### Log entry, crystals that contain niobium: density and mean nearest-neighbour distance

This table holds the density and mean nearest-neighbour distance for 12 crystals that contain niobium. None of it is measured: the numbers were computed with PBEsol, using VASP.

| crystal | structure | density (g/cm³) | mean nearest-neighbour distance (Å) |
|---|---|---|---|
| SrCaLi4Nb4O14 | Amm2 | 4.5 | 1.9793 |
| TaNbS8 | P422 | 4.8 | 2.2500 |
| Nb2VN3 | Immm | 7.8 | 2.1157 |
| ErNbO2 | R-3m | 10.3 | 2.2597 |
| Ba2NbSbSe6 | P-3m1 | 5.6 | 2.7842 |
| Hf2Nb2CN3 | Pm | 11.1 | 2.1959 |
| TiNbN2 | P-3m1 | 6.9 | 2.1534 |
| HfTa2Nb2N5 | I4mm | 12.4 | 2.1803 |
| NbW2MoC4 | Pmm2 | 11.9 | 2.1799 |
| TaNbCu6Se8 | P-42m | 6.1 | 2.4323 |
| RbNbNCl | P-6m2 | 5.5 | 2.4760 |
| NbBiO4 | Pmn2_1 | 7.3 | 2.0440 |

We see no clear connection between the mean nearest-neighbour distance and the density in these crystals. The mean nearest-neighbour distance ranges from 1.9793 Å for SrCaLi4Nb4O14 up to 2.7842 Å for Ba2NbSbSe6.